### Values of band gap and bulk modulus for crystals of space group Pm that contain arsenic

The table lists the band gap and bulk modulus of 8 crystals of space group Pm that contain arsenic, calculated with PBEsol in the unnamed plane-wave code.

\begin{tabular}{lrr}
\hline
crystal & band gap (eV) & bulk modulus (GPa) \\
\hline
AlGa2InBi2As2 & 0.00 & 50.6 \\
AlGa2InBiSbAs2 & 0.00 & 53.7 \\
Ga6Sb3As2P & 0.00 & 60.2 \\
In6Sb3As2P & 0.00 & 49.3 \\
GaIn3AsP3 & 0.23 & 66.7 \\
Al6Sb3As2P & 0.53 & 62.9 \\
Al2AsP & 1.19 & 79.3 \\
Al4As3P & 1.56 & 75.7 \\
\hline
\end{tabular}

Averaged over the 4 crystals that contain indium, the band gap is 0.06 eV. The average over the others is 0.82 eV. Crystals with a larger band gap tend to have a higher bulk modulus. The trend does not hold for Al6Sb3As2P relative to GaIn3AsP3: band gap 0.53 eV against 0.23 eV, bulk modulus 62.9 GPa against 66.7 GPa. The crystal with the larger band gap thus has the lower bulk modulus.